# Calculated net spin moment per atom and degree of spin polarisation near the Fermi level for crystals of four elements

Net spin moment per atom and degree of spin polarisation near the Fermi level were calculated for 8 crystals of four elements with PBE in CP2K and are collected below. Geometry from a prior relaxation with PBEsol. Mean atomic mass is not a calculated result. It follows from the formula.

<table>
<tr><th>crystal</th><th>structure</th><th>net moment per atom (μB)</th><th>mean atomic mass (u)</th><th>degree of spin polarisation (%)</th></tr>
<tr><td>La2ScTiO6</td><td>R-3</td><td>0.10</td><td>46.7</td><td>100</td></tr>
<tr><td>VPb2BiO6</td><td>P4/mmm</td><td>0.10</td><td>77.0</td><td>40</td></tr>
<tr><td>VPb2AsO6</td><td>P4/mmm</td><td>0.11</td><td>63.6</td><td>74</td></tr>
<tr><td>VPb2SbO6</td><td>P4/mmm</td><td>0.16</td><td>68.3</td><td>82</td></tr>
<tr><td>Sr2ZrRuO6</td><td>I4/m</td><td>0.20</td><td>46.4</td><td>100</td></tr>
<tr><td>Sr2RuPbO6</td><td>I4/m</td><td>0.23</td><td>58.0</td><td>53</td></tr>
<tr><td>Ba2FeHgS4</td><td>P4/mmm</td><td>0.40</td><td>82.4</td><td>79</td></tr>
<tr><td>NbMnTlCo</td><td>F-43m</td><td>0.87</td><td>102.8</td><td>49</td></tr>
</table>

Crystals with a higher mean atomic mass mostly have a lower degree of spin polarisation near the Fermi level. Counterexample: mean atomic mass of VPb2SbO6 is higher than that of Sr2RuPbO6 (68.3 u, 58.0 u), yet the degree of spin polarisation near the Fermi level of VPb2SbO6 is higher (82 %, 53 %). 4 crystals contain lead. Their mean degree of spin polarisation near the Fermi level is 62 %, against 82 % for the rest. Replacing one element down its group does not move the degree of spin polarisation near the Fermi level consistently: VPb2AsO6 74 %, VPb2SbO6 82 %, VPb2BiO6 40 %.